Crystals of space group R3m: calculated cohesive energies

Using VASP 6.6.1 with RPA@HF, we calculated the cohesive energies of 8 crystals of space group R3m, and the results are collected in the table. Relaxation of the structures had been done with HSE06 ahead of these runs. Values of mean atomic mass follow from the formula alone.

```
crystal,mean atomic mass (u),cohesive energy (eV/atom)
ZnInAsTe,96,2.436
AgTeCN,65,3.558
ZnInPTe,85,2.574
ZnAlSbSe,73,2.837
GaCdAsS,72,2.780
ZnAlAsSe,62,3.075
AlCdAsS,62,3.103
AgCSN,41,3.870
```

Across the table, mean atomic mass mostly falls as cohesive energy increases, so a higher cohesive energy tends to mean a lower mean atomic mass. Consider AgTeCN and ZnAlAsSe. Although the cohesive energy of AgTeCN is higher (3.558 eV/atom against 3.075 eV/atom), its mean atomic mass is higher: 65 u against 62 u. Values of cohesive energy range from 2.436 eV/atom for ZnInAsTe up to 3.870 eV/atom for AgCSN.